For 12 point defects in crystals that contain germanium we calculated the change in volume per atom, distance to the site's neighbours and maximum gap near the Fermi level with PBEsol, using VASP 6.6.1. The results are collected in the table below.

```
crystal,crystal structure,defect,change in volume (%),mean distance to neighbours (Å),max. gap near the Fermi level (eV)
Si11Ge3,Imm2,4.55% B,-3.2,2.07,0.253
SiGeO4,Pmmm,16.7% Fe,-0.6,1.85,0.465
SiGeSn2O8,Cmmm,"Sb-doped, cell of 24 atoms",1.8,2.06,0.755
ZnGeO3,R3c,"Al-doped, cell of 40 atoms",1.3,1.91,1.469
Si4GeC5,P3m1,"Sb-doped, cell of 40 atoms",1.6,2.06,1.527
Zr3Ge3N8,C2,"Ga-doped, cell of 28 atoms",0.8,2.01,1.582
Si3Ge3N8,C2,"S-doped, cell of 28 atoms",5.0,2.19,2.015
SiGe2SnO8,C2,"Ga-doped, cell of 24 atoms",-2.2,1.84,2.337
Si2GeSnO8,Immm,"Ta-doped, cell of 48 atoms",0.2,1.99,2.382
Si4GeSnN8,P1,"B-doped, cell of 28 atoms",-2.2,1.66,2.650
Mg2SiGeN4,Pc,"In-doped, cell of 32 atoms",2.8,2.10,2.978
Si2GeO6,C2,25% B,-6.2,1.46,4.338
```

S-doped Si3Ge3N8 shows the largest change in volume per atom (5.0 %) and Si2GeO6 with 25% B the smallest (-6.2 %). Broadly speaking, the distance to the site's neighbours follows the change in volume per atom: where one is larger, the other is usually larger. The comparison of Al-doped ZnGeO3 with Si11Ge3 with 4.55% B runs counter to this trend. Although Al-doped ZnGeO3 has the larger change in volume per atom of the two (1.3 % against -3.2 %), its distance to the site's neighbours is smaller (1.91 Å against 2.07 Å).